Values of volume per atom, density and product of resistivity and mean free path were computed with PBEsol in VASP for 16 crystals of space group I4mm. They are listed below. The mean atomic mass given in the table is obtained from the formula, not from the calculations.

```
crystal	volume per atom (Å³)	mean atomic mass (u)	density (g/cm³)	resistivity × mean free path (×10⁻¹⁶ Ω m²)
SrMg2AlIn	26.2	55.6	3.523	14.53
TiAlCo	13.3	44.6	5.588	12.33
CaIrSi3	17.1	63.3	6.134	15.55
LaRhSi3	17.6	65.2	6.151	16.93
AlCoCu	11.5	49.8	7.174	11.86
AlNiAg	13.6	64.5	7.903	8.79
AlCuRu	12.8	63.9	8.254	7.62
ZrHfTiN3	10.9	59.9	9.091	8.05
LaIrGe3	19.6	109.8	9.319	21.58
NiCuSn	14.2	80.3	9.383	9.34
InNiCu	13.9	79.0	9.465	7.73
TiTaNbN3	10.1	60.6	9.927	5.08
CoNiRu	11.4	72.9	10.657	5.21
Cu2AuPdSn2	17.0	111.3	10.877	10.89
HfTaNbC3	11.3	81.4	11.912	9.23
NiIrRu	12.7	117.3	15.317	4.73
```

For most crystals in the table, a larger volume per atom corresponds to a larger product of resistivity and mean free path. This does not hold for InNiCu and AlCoCu: InNiCu has the larger volume per atom of the two, 13.9 Å³ compared with 11.5 Å³, while its product of resistivity and mean free path of 7.73 ×10⁻¹⁶ Ω m² is smaller than the 11.86 ×10⁻¹⁶ Ω m² of AlCoCu. Of the crystals in the table, 3 contain ruthenium. Their mean product of resistivity and mean free path is 5.85 ×10⁻¹⁶ Ω m², while that of the others is 11.68 ×10⁻¹⁶ Ω m².